## Table of band gaps for crystals that contain copper

The table lists the band gaps of 18 crystals that contain copper, calculated with DD-RSH-CAM in the unnamed code. All calculations used structures relaxed beforehand with HSE06. The mean atomic mass is not a calculated result but follows from the chemical formula.

\begin{tabular}{lrrr}
\hline
crystal & structure & mean atomic mass (u) & band gap (eV) \\
\hline
CuScO2 & R-3m & 35 & 4.68 \\
Sc2InCu3O6 & C2/m & 41 & 3.96 \\
ScIn2Cu3O6 & C2/m & 47 & 3.22 \\
Ga2CuPS2 & I-4m2 & 50 & 1.97 \\
YCuSO & P4/nmm & 50 & 3.36 \\
InCuO2 & R-3m & 53 & 2.54 \\
ZnGa2CdCu2S6 & P1 & 53 & 2.24 \\
Y4Cu4SeS3O4 & I4mm & 53 & 3.23 \\
Ga4Cu2P2SeS3 & C2 & 54 & 1.81 \\
GaInCu2S4 & I-4 & 55 & 2.25 \\
ZnCu2SiSe2S2 & C2 & 55 & 2.57 \\
Y2Cu2SeSO2 & Imma & 56 & 3.15 \\
Ga2CuPSeS & C222\_1 & 57 & 1.79 \\
Y4Cu4Se3SO4 & I4mm & 59 & 3.04 \\
Ga4Cu2P2Se3S & C2 & 61 & 1.62 \\
YCuSeO & P4/nmm & 62 & 2.99 \\
Ga2CuPSe2 & I-4m2 & 65 & 1.58 \\
GaCuSe2 & I-42d & 73 & 1.78 \\
\hline
\end{tabular}

Values of band gap range from 1.58 eV for Ga2CuPSe2 to 4.68 eV for CuScO2. Across the table, a higher mean atomic mass generally occurs with a smaller band gap. Y2Cu2SeSO2 runs against this trend: its mean atomic mass is higher than that of Ga2CuPS2 (56 u against 50 u), yet its band gap is larger (3.15 eV against 1.97 eV). The 3 crystals that contain scandium have a mean band gap of 3.95 eV, the others one of 2.39 eV.